We calculated the maximum atomic spin moment and mean nearest-neighbour distance of 8 films with (010) faces with PBEsol, using VASP 6.6.1, and the results are collected in the table.

| crystal | crystal structure | film | max. spin moment of an atom (μB) | mean nearest-neighbour distance (Å) |
|---|---|---|---|---|
| Fe3Co2(010) | Fmmm | 3.9 Å | 2.65 | 2.35 |
| Fe3Ni2(010) | Fmmm | 3.8 Å | 2.76 | 2.36 |
| FeCo(010) | Cmmm | 11.9 Å | 2.78 | 2.39 |
| Fe4Ni(010) | Fmmm | 7.8 Å | 2.71 | 2.40 |
| FeCoNi(010) | Imm2 | 8.8 Å | 2.83 | 2.43 |
| Fe2Co2NiPt(010) | Amm2 | 5.5 Å | 2.98 | 2.47 |
| Fe2NiCu3(010) | – | 11 Å, Fe at the surface | 2.79 | 2.47 |
| Mn3AuPd2(010) | Cmmm | 6.0 Å | 4.14 | 2.68 |

The maximum atomic spin moment spans from 2.65 μB for Fe3Co2(010) up to 4.14 μB for Mn3AuPd2(010). There is a tendency here: where the mean nearest-neighbour distance is larger, the maximum atomic spin moment is mostly larger as well. The tendency does not always hold. For Fe4Ni(010) the mean nearest-neighbour distance is 2.40 Å, for Fe3Ni2(010) it is 2.36 Å. The maximum atomic spin moment of Fe4Ni(010) is 2.71 μB, which is smaller than the 2.76 μB of Fe3Ni2(010).